We calculate the electron affinity, band gap and ionisation energy of 14 films that contain carbon with PBEsol, using GPAW, and collect the results in the table below. The crystal structures used here are relaxed beforehand with PBE.

```json
[
  {"crystal": "SnGeSiC(11-20)", "crystal structure": "R3m", "film": "7.5 Å", "electron affinity (eV)": 4.305, "band gap (eV)": 0.2, "ionisation energy (eV)": 4.5},
  {"crystal": "Si2GeC(100)", "crystal structure": "Pmn2_1", "film": "6.9 Å", "electron affinity (eV)": 4.470, "band gap (eV)": 0.3, "ionisation energy (eV)": 4.8},
  {"crystal": "In2CO(11-20)", "crystal structure": "P3m1", "film": "3.7 Å", "electron affinity (eV)": 4.783, "band gap (eV)": 0.4, "ionisation energy (eV)": 5.2},
  {"crystal": "SiGe2C(11-20)", "crystal structure": "P3m1", "film": "7.2 Å", "electron affinity (eV)": 4.504, "band gap (eV)": 0.2, "ionisation energy (eV)": 4.7},
  {"crystal": "HfSiC2(11-20)", "crystal structure": "P6_3mc", "film": "8.3 Å", "electron affinity (eV)": 2.828, "band gap (eV)": 1.0, "ionisation energy (eV)": 3.9},
  {"crystal": "CaBe2CS(11-20)", "crystal structure": "P3m1", "film": "5.1 Å", "electron affinity (eV)": 2.153, "band gap (eV)": 1.2, "ionisation energy (eV)": 3.4},
  {"crystal": "NaLiC2(100)", "crystal structure": "Imm2", "film": "8.1 Å", "electron affinity (eV)": 1.068, "band gap (eV)": 3.6, "ionisation energy (eV)": 4.6},
  {"crystal": "HfC(110)", "crystal structure": "zinc blende", "film": "7.1 Å", "electron affinity (eV)": 3.062, "band gap (eV)": 0.3, "ionisation energy (eV)": 3.4},
  {"crystal": "VTlC2(11-20)", "crystal structure": "R3m", "film": "7.0 Å", "electron affinity (eV)": 3.645, "band gap (eV)": 0.2, "ionisation energy (eV)": 3.9},
  {"crystal": "Ge3C(11-20)", "crystal structure": "R3m", "film": "3.7 Å", "electron affinity (eV)": 4.143, "band gap (eV)": 0.5, "ionisation energy (eV)": 4.6},
  {"crystal": "Si4GeC(010)", "crystal structure": "Cm", "film": "3.6 Å", "electron affinity (eV)": 4.221, "band gap (eV)": 0.8, "ionisation energy (eV)": 5.1},
  {"crystal": "HfTiC2(10-10)", "crystal structure": "R-3m", "film": "3.7 Å", "electron affinity (eV)": 3.575, "band gap (eV)": 0.4, "ionisation energy (eV)": 4.0},
  {"crystal": "Al8SiGeC4(11-20)", "crystal structure": "–", "film": "7 Å, Ge at the surface", "electron affinity (eV)": 3.933, "band gap (eV)": 0.2, "ionisation energy (eV)": 4.2},
  {"crystal": "Si3C(11-20)", "crystal structure": "R3m", "film": "3.4 Å", "electron affinity (eV)": 4.184, "band gap (eV)": 0.8, "ionisation energy (eV)": 4.9}
]
```

A mean ionisation energy of 3.8 eV holds for the 3 crystals that contain hafnium, against 4.5 eV for the remaining ones. Crystals with a higher ionisation energy mostly have a larger electron affinity as well. One departure is seen for NaLiC2(100), whose ionisation energy of 4.6 eV is higher than the 3.9 eV of VTlC2(11-20), while its electron affinity of 1.068 eV is smaller than the 3.645 eV of VTlC2(11-20).